### Calculated volume per atom, maximum zone-centre phonon frequency without LO shift and minimum optical phonon frequency of crystals of space group P6_3/mmc

Each row of the table is one of 16 crystals of space group P6_3/mmc, and the columns give its volume per atom, maximum zone-centre phonon frequency without LO shift and minimum optical phonon frequency. The numbers were calculated in SevenNet 0.13.0 with SevenNet-0.

```
crystal	volume per atom (Å³)	max. phonon at Γ, no LO shift (cm⁻¹)	min. optical phonon at Γ (cm⁻¹)
Na3As	25.640	189	56.9
GaInTe3	32.976	194	-62.3
Ni2AuSn3	19.309	200	36.2
Ge	23.803	202	35.0
Na3P	23.924	230	84.5
GaInSe3	25.807	237	-79.6
BaO	25.448	245	82.9
Zr2GaC	17.401	494	48.3
MgO	11.369	504	271.3
KGaO2	14.558	551	-125.4
ScInO3	13.235	599	66.9
GaBiO3	13.845	621	52.0
Zn2Ga2O5	11.384	626	34.8
LaCrO3	14.643	653	68.2
AlAuO2	11.522	669	47.5
TaB2	9.866	826	51.2
```

The maximum zone-centre phonon frequency without LO shift and the volume per atom mostly move in opposite directions: a higher maximum zone-centre phonon frequency without LO shift usually comes with a smaller volume per atom. LaCrO3 and MgO are an example where the tendency fails: the maximum zone-centre phonon frequency without LO shift of LaCrO3 is higher (653 cm⁻¹ against 504 cm⁻¹), and still its volume per atom, 14.643 Å³, is larger than the 11.369 Å³ found for MgO. Of the crystals listed, GaInTe3 has the largest volume per atom (32.976 Å³) and TaB2 the smallest (9.866 Å³).

The phonon frequencies below follow the usual convention: a negative number denotes an imaginary frequency. Any structure with one is not stable in the form shown.